The table lists the surface energy and electron affinity of 7 films that contain silver. We calculate all values with PBE in the unnamed plane-wave code.

```
crystal            crystal structure    film  surface energy (J/m²)  electron affinity (eV)
Ag4GeCS6(010)                     Cm  17.7 Å                  0.063                   4.707
AgHF2(10-10)                    R-3m   6.7 Å                  0.213                   5.368
Li4CuAgSb2(11-20)                R3m   4.6 Å                  0.450                   2.865
CeZnAgAs2(11-20)                P3m1   6.5 Å                  0.710                   3.564
AgP2(001)                     P2_1/c  14.5 Å                  0.905                   4.880
Ag2O3(010)                      Fdd2   9.7 Å                  0.975                   6.405
CoAgO2(11-20)               P6_3/mmc   5.8 Å                  1.242                   4.445
```

The surface energy and the electron affinity show no clear relation in this table.